## Point defects in crystals that contain scandium: maximum atomic spin moment and defect formation energy

For 18 point defects in crystals that contain scandium, the maximum atomic spin moment and defect formation energy were computed at the PBEsol level in VASP 6.6.1 and are listed here.

\begin{tabular}{lrrrr}
\hline
crystal & crystal structure & defect & max. spin moment of an atom (μB) & defect formation energy (eV) \\
\hline
ScInN2 & P-6m2 & N interstitial, cell of 33 atoms & 0.30 & 2.38 \\
Sc2AlGaO6 & R3 & Al interstitial, cell of 41 atoms & 0.21 & 3.69 \\
ScZnAlO4 & R3m & Zn vacancy, cell of 27 atoms & 0.37 & 5.92 \\
ScAlIn2N4 & C2/m & N interstitial, cell of 33 atoms & 0.24 & 2.37 \\
LuScSi2O7 & C2 & Si vacancy, cell of 32 atoms & 0.83 & 15.88 \\
ScPtSb & half-Heusler & Sc-on-Sb antisite, cell of 24 atoms & 0.23 & 1.83 \\
Sc3AlO6 & R3 & F interstitial, cell of 41 atoms & 0.14 & 0.61 \\
Sc2AlInO6 & R3 & Sc vacancy (site 1 of 2), cell of 39 atoms & 0.42 & 13.19 \\
ScAl3O6 & R3 & Sc vacancy, cell of 39 atoms & 0.39 & 12.78 \\
ScAl3Ga2N6 & Cm & N vacancy (site 3 of 6), cell of 35 atoms & 0.22 & 5.09 \\
Sc2Si2O7 & C2/m & Sc-on-Si antisite, cell of 33 atoms & 0.25 & 2.79 \\
MgSc2O4 & spinel & Sc vacancy, cell of 27 atoms & 0.40 & 13.31 \\
LaScFeBiO6 & R3 & O vacancy (4-fold site), cell of 29 atoms & 3.78 & 4.03 \\
Sc2CS & R3m & C vacancy, cell of 27 atoms & 0.29 & 0.58 \\
ScN & zinc blende & N vacancy, cell of 31 atoms & 0.04 & 4.20 \\
GdScFe4 & F-43m & Gd-on-Sc antisite, cell of 24 atoms & 6.65 & 0.75 \\
ScV2BrN2 & P-6m2 & N vacancy, cell of 23 atoms & 0.12 & 3.73 \\
Sc2MnPt9 & P4/mmm & N interstitial, cell of 25 atoms & 3.74 & 2.18 \\
\hline
\end{tabular}

Across the table, the defect formation energy gave no clear indication of the maximum atomic spin moment. The Gd-on-Sc antisite in GdScFe4 came out with the largest maximum atomic spin moment, 6.65 μB, while the N vacancy in ScN had the smallest maximum atomic spin moment, 0.04 μB.